The table below lists 9 crystals of space group I-4m2 that contain oxygen with their density and mean nearest-neighbour distance, all of them calculated with SevenNet-0 in SevenNet.

```
crystal	density (g/cm³)	mean nearest-neighbour distance (Å)
MgZn4O5	4.90	2.000
TiSnO4	4.88	2.002
La2TeSO	5.72	2.820
HfGeO4	6.89	1.950
Sc3Ge2N3O4	4.95	1.976
HfTiSiSnO8	5.96	1.835
Zn4CuO5	5.48	1.995
Zr2SiSnO8	5.05	1.860
SiGeO4	4.66	1.811
```

Of all the crystals here, the density is highest for HfGeO4 (6.89 g/cm³) and lowest for SiGeO4 (4.66 g/cm³). Knowing the mean nearest-neighbour distance of a crystal here doesn't tell you much about its density, since the two aren't related in any obvious way. For HfGeO4 and Sc3Ge2N3O4 the mean nearest-neighbour distance barely differs (1.950 Å, 1.976 Å), whereas the density clearly does (6.89 g/cm³, 4.95 g/cm³).